Using UPET 0.3.1 with PET-MAD-S 1.6, the surface energy and mean nearest-neighbour distance were calculated for 10 films with (010) faces that contain sulfur, and the table below presents them side by side.

<table>
<tr><th>crystal</th><th>crystal structure</th><th>film</th><th>surface energy (J/m²)</th><th>mean nearest-neighbour distance (Å)</th></tr>
<tr><td>La2S2O(010)</td><td>Pnma</td><td>8.2 Å</td><td>0.933</td><td>2.49</td></tr>
<tr><td>Cu2SnS3(010)</td><td>Cc</td><td>11.4 Å</td><td>0.505</td><td>2.29</td></tr>
<tr><td>MgCd3Se2S2(010)</td><td>Cm</td><td>10.5 Å</td><td>0.452</td><td>2.49</td></tr>
<tr><td>Zn2SeS(010)</td><td>Pmc2_1</td><td>20.5 Å</td><td>0.416</td><td>2.36</td></tr>
<tr><td>Ba2SrS3(010)</td><td>Immm</td><td>9.3 Å</td><td>0.392</td><td>3.08</td></tr>
<tr><td>Zn3Te2S(010)</td><td>Cm</td><td>18.9 Å</td><td>0.331</td><td>2.45</td></tr>
<tr><td>Hg3SeS2(010)</td><td>Cm</td><td>19.0 Å</td><td>0.204</td><td>2.55</td></tr>
<tr><td>Cs2HfS3(010)</td><td>P2_1/m</td><td>7.7 Å</td><td>0.181</td><td>2.71</td></tr>
<tr><td>SnPbTeS(010)</td><td>Cm</td><td>4.4 Å</td><td>0.166</td><td>2.73</td></tr>
<tr><td>Pb3SeS2(010)</td><td>Immm</td><td>12.0 Å</td><td>0.162</td><td>2.75</td></tr>
</table>

The two ends of the table in mean nearest-neighbour distance are Ba2SrS3(010), with 3.08 Å, and Cu2SnS3(010), with 2.29 Å, the former having the largest mean nearest-neighbour distance and the latter the smallest mean nearest-neighbour distance. A general trend links the two properties, in that a higher surface energy usually comes with a smaller mean nearest-neighbour distance. A counterexample is provided by Ba2SrS3(010), whose surface energy of 0.392 J/m² is higher than the 0.181 J/m² of Cs2HfS3(010), while its mean nearest-neighbour distance (3.08 Å) is nevertheless larger than the 2.71 Å of Cs2HfS3(010).